Below are 16 point defects in crystals that contain tantalum with their outward shift of the neighbours and defect formation energy. We computed them with MACE-MPA-0, using MACE.

| crystal | crystal structure | defect | mean outward shift of neighbours (Å) | defect formation energy (eV) |
|---|---|---|---|---|
| Ba2TiTaO6 | P4/mmm | O vacancy (next to 2 Ta), cell of 29 atoms | -0.07 | 6.726 |
| ScTaC2 | R-3m | Sc vacancy, cell of 27 atoms | 0.08 | 6.346 |
| KLiTa2O6 | Pmm2 | O vacancy (next to 2 Li and 2 Ta), cell of 29 atoms | 0.18 | 6.095 |
| TaNbCo4 | F-43m | Nb vacancy, cell of 23 atoms | -0.05 | 2.828 |
| TaAl | R-3m | Ta vacancy, cell of 31 atoms | -0.02 | 2.006 |
| TiTaAl4 | Imma | Ti vacancy, cell of 23 atoms | -0.02 | 1.932 |
| TaFeSb | I-4m2 | Ta vacancy, −0.5% biaxial strain in the (001) plane, cell of 23 atoms | 0.09 | 1.673 |
| ScTaZnRe | F-43m | Zn vacancy, cell of 31 atoms | -0.08 | 1.485 |
| TaWN2 | Pmm2 | Ta vacancy (site 2 of 2), cell of 23 atoms | 0.06 | 1.437 |
| Hf2Ta3C5 | R-3m | Ta-on-Hf antisite, cell of 30 atoms | -0.03 | 0.894 |
| TiTaNb2C4 | P2/m | Nb-on-Ti antisite, cell of 32 atoms | 0.03 | 0.862 |
| HfTa2C3 | P-3m1 | C vacancy (next to 6 Ta), cell of 23 atoms | 0.03 | 0.818 |
| Ta2NbAl12W | Pmmm | W-on-Ta antisite, cell of 32 atoms | -0.02 | 0.658 |
| TaNbSi2C4 | P3m1 | Nb-on-Si antisite (site 1 of 2), cell of 32 atoms | 0.15 | 0.582 |
| TaNbW2C4 | P3m1 | Nb-on-Ta antisite, cell of 32 atoms | 0.02 | 0.225 |
| TaNb2CN2 | Immm | Ta-on-Nb antisite, cell of 30 atoms | -0.04 | -0.191 |

Across the table, the outward shift of the neighbours ranges from -0.08 Å for the Zn vacancy in ScTaZnRe to 0.18 Å for the O vacancy in KLiTa2O6. Knowing the defect formation energy of a crystal here does not tell much about its outward shift of the neighbours. Each defect is neutral. The energies assume atoms are exchanged with the pure elements.